The values in the table below are the Young's modulus and basal-plane phonon-limited electron mobility at 300 K of 11 crystals that contain nitrogen, calculated with r2SCAN using VASP. Mobilities combine HSE06 bands (VASP) with GGA electron–phonon couplings (Quantum ESPRESSO).

```
crystal  structure  Young's modulus (GPa)  basal-plane phonon-limited electron mobility at 300 K (cm²/(V s))
AlN       wurtzite                    332                                                                971
Ti2N2O      I4/mmm                    128                                                                450
AlSiCN        P3m1                    383                                                                372
ScN       P6_3/mmc                    197                                                                196
AlN       P4_2/mnm                    275                                                               1070
YN        P6_3/mmc                    146                                                                119
Mg3BN3      P4/mmm                    154                                                                211
Zr2N2O      I4/mmm                    113                                                                283
Al3As2N      I-4m2                    143                                                               1165
InN       wurtzite                    150                                                               6277
GaN       P4_2/mnm                    230                                                               1510
```

Of all the crystals in the table, InN has the highest basal-plane phonon-limited electron mobility at 300 K, at 6277 cm²/(V s), while YN has the lowest, at 119 cm²/(V s). In this set of crystals, knowing the basal-plane phonon-limited electron mobility at 300 K tells you little about the Young's modulus.